### Data brief on point defects in crystals that contain gold: substitution energy and density of states near the Fermi level

The table lists 8 point defects in crystals that contain gold with their substitution energy and density of states near the Fermi level. I calculated all values with PBEsol in VASP.

```
crystal     crystal structure                                                                defect  substitution energy (eV)  DOS within 0.4 eV of the Fermi level (states/eV per atom)
SrAuSi3                  I4mm  Pd-doped, +0.75% biaxial strain in the (001) plane, cell of 45 atoms                     -0.76                                                        0.3
AgAu                     R-3m                                            Cu-doped, cell of 32 atoms                      0.26                                                        0.3
LaInAu                  P-62m                                            Ag-doped, cell of 27 atoms                      0.81                                                        0.6
La2Al6AgAu               P4mm                                            Cd-doped, cell of 30 atoms                      0.57                                                        0.3
Au                        bcc                                            Hf-doped, cell of 32 atoms                     -1.85                                                        0.3
In3Au2Pd                 Cmmm                                            Pt-doped, cell of 36 atoms                      0.32                                                        0.4
Zr3Au                   Pm-3n                                            Cu-doped, cell of 32 atoms                      1.59                                                        1.1
HfAu2                  I4/mmm                                            Nb-doped, cell of 27 atoms                      1.59                                                        0.5
```

Crystals with a higher density of states near the Fermi level mostly have a higher substitution energy as well, though not in every case. Ag-doped LaInAu and Nb-doped HfAu2 do not fit the tendency. With 0.6 states/eV per atom against 0.5 states/eV per atom, Ag-doped LaInAu has the higher density of states near the Fermi level, while its substitution energy of 0.81 eV is lower than the 1.59 eV of Nb-doped HfAu2. Defect energies are for neutral defects, with atoms exchanged with the pure elements.